**Mean nearest-neighbour distance, bulk modulus and minimum optical phonon frequency of crystals of space group P3m1**

Using UPET with PET-OMAD-S, I obtained mean nearest-neighbour distance, bulk modulus and minimum optical phonon frequency for 10 crystals of space group P3m1. These are listed in the table.

| crystal | mean nearest-neighbour distance (Å) | bulk modulus (GPa) | min. optical phonon at Γ (cm⁻¹) |
|---|---|---|---|
| NbVC | 2.08 | 204 | 191 |
| ZrHf2BC2 | 2.32 | 202 | 119 |
| Al3GaPN3 | 1.96 | 147 | 110 |
| MgAl2GeC | 2.27 | 89 | 170 |
| InCuAu2Bi | 2.74 | 89 | 48 |
| Zn3BeS4 | 2.23 | 79 | 59 |
| AlGa2BAs4 | 2.31 | 75 | 49 |
| Zn2Cd2TeS3 | 2.44 | 57 | 28 |
| BaGaSiH | 2.13 | 49 | 113 |
| AlGa7Sb8 | 2.64 | 48 | 22 |

In most cases I see a higher minimum optical phonon frequency go along with a higher bulk modulus. This does not hold for InCuAu2Bi and BaGaSiH. Although InCuAu2Bi has the higher bulk modulus (89 GPa against 49 GPa), its minimum optical phonon frequency of 48 cm⁻¹ is lower than that of BaGaSiH, 113 cm⁻¹. I separated the 3 crystals that contain carbon from the rest. Their mean bulk modulus is 165 GPa, that of the rest 78 GPa. Although the bulk modulus of NbVC (204 GPa) is close to that of ZrHf2BC2 (202 GPa), their minimum optical phonon frequencies differ clearly, at 191 cm⁻¹ and 119 cm⁻¹. The highest bulk modulus in the table belongs to NbVC (204 GPa), the lowest to AlGa7Sb8 (48 GPa). The results do not establish that all of these crystals can be made. Some of them are only known on paper.